## Table of shear modulus and elastic constant C12, crystals of space group R-3m

This table holds calculated shear modulus and elastic constant C12 for 9 crystals of space group R-3m. The calculations used PBE as implemented in Quantum ESPRESSO 7.5.

```
crystal  shear modulus (GPa)  C12 (GPa)
Bi                        11         25
KYF4                      26         45
SiGe                      55         39
Sr2N                      11         22
NaAlO2                    93         92
NaYF4                     29         43
NaScF4                    29         60
LiYF4                     21         48
K5AuSb2                    6         14
```

For NaAlO2 the elastic constant C12 is 92 GPa, the highest elastic constant C12 listed. For K5AuSb2 it is 14 GPa, the lowest elastic constant C12 listed. A higher shear modulus mostly goes with a higher elastic constant C12 in this table. One case against the trend: for SiGe the shear modulus is 55 GPa and the elastic constant C12 is 39 GPa, for LiYF4 the shear modulus is 21 GPa and the elastic constant C12 is 48 GPa. The higher shear modulus here comes with the lower elastic constant C12. Averaged over the 3 crystals that contain sodium, the elastic constant C12 is 65 GPa. Averaged over the others, it is 32 GPa. LiYF4 48 GPa, NaYF4 43 GPa, KYF4 45 GPa: one element replaced down the group, the elastic constant C12 not monotonic.